Crystals that contain erbium: maximum atomic spin moment, Fermi velocity and degree of spin polarisation near the Fermi level

Using VASP at the r2SCAN level, we obtained the maximum atomic spin moment, Fermi velocity and degree of spin polarisation near the Fermi level of 8 crystals that contain erbium, as listed below. All calculations were performed on structures relaxed beforehand with PBEsol. The column of mean atomic masses follows from the composition alone and required no calculation.

```
crystal                max. spin moment of an atom (μB)  mean Fermi velocity (×10⁵ m/s)  mean atomic mass (u)  degree of spin polarisation (%)
ErAuSn (half-Heusler)                              2.82                            0.40                160.98                               96
ErAgSn (half-Heusler)                              2.80                            0.50                131.28                               95
ErCuSn (half-Heusler)                              2.85                            0.39                116.51                               95
ErGa3 (Cu3Au type)                                 2.68                            1.71                 94.11                               82
ErHgSn (half-Heusler)                              2.58                            1.27                162.19                               81
LiErAg2 (P4/mmm)                                   2.73                            2.48                 97.48                               63
ErScGaAu (F-43m)                                   2.81                            2.23                119.73                               60
ErYInCd (F-43m)                                    2.78                            1.87                120.85                               52
```

Of all entries, ErAuSn has the highest degree of spin polarisation near the Fermi level (96 %) and ErYInCd the lowest (52 %). There is a clear tendency for the Fermi velocity to be lower in crystals whose degree of spin polarisation near the Fermi level is higher. One departure from this trend involves LiErAg2 and ErYInCd: although the degree of spin polarisation near the Fermi level of LiErAg2 is higher (63 % versus 52 %), its Fermi velocity, 2.48 ×10⁵ m/s, is higher than that of ErYInCd, 1.87 ×10⁵ m/s. The 4 crystals that contain tin have a mean degree of spin polarisation near the Fermi level of 92 %, compared with 64 % for the rest.